Table of density of states near the Fermi level and mean nearest-neighbour distance for films with (111) faces

The following table holds calculated density of states near the Fermi level and mean nearest-neighbour distance for 9 films with (111) faces. The calculations used PBE and were run in Quantum ESPRESSO.

```
crystal        crystal structure                     film  DOS within 0.2 eV of the Fermi level (states/eV per atom)  mean nearest-neighbour distance (Å)
Co2CuSi3(111)                  –  12 Å, Cu at the surface                                                      0.450                                2.289
In2Pt(111)          antifluorite                    3.7 Å                                                      0.695                                2.765
La9InSn2(111)                  –   9 Å, Sn at the surface                                                      1.334                                3.432
Ir(111)                      fcc                   11.2 Å                                                      1.160                                2.702
CoSi2(111)              fluorite                   12.4 Å                                                      0.535                                2.301
HfRh3(111)            Cu3Au type                    6.8 Å                                                      1.164                                2.730
Co(111)                      fcc                    6.1 Å                                                      1.256                                2.460
La9Al2In(111)                  –   9 Å, Al at the surface                                                      1.370                                3.384
La3Ga(111)            Cu3Au type                    8.6 Å                                                      1.286                                3.306
```

Of the crystals in the table, La9InSn2(111) has the largest mean nearest-neighbour distance, 3.432 Å, and Co2CuSi3(111) the smallest mean nearest-neighbour distance, 2.289 Å. Crystals with a larger mean nearest-neighbour distance tend to have a higher density of states near the Fermi level as well, though not without exception. The tendency does not hold for In2Pt(111) and Co(111). Although In2Pt(111) has a larger mean nearest-neighbour distance (2.765 Å, compared with 2.460 Å), its density of states near the Fermi level is lower: 0.695 states/eV per atom against 1.256 states/eV per atom. For In2Pt(111) and HfRh3(111), the mean nearest-neighbour distance is almost the same (2.765 Å and 2.730 Å), while the density of states near the Fermi level is 0.695 states/eV per atom for the first and 1.164 states/eV per atom for the second.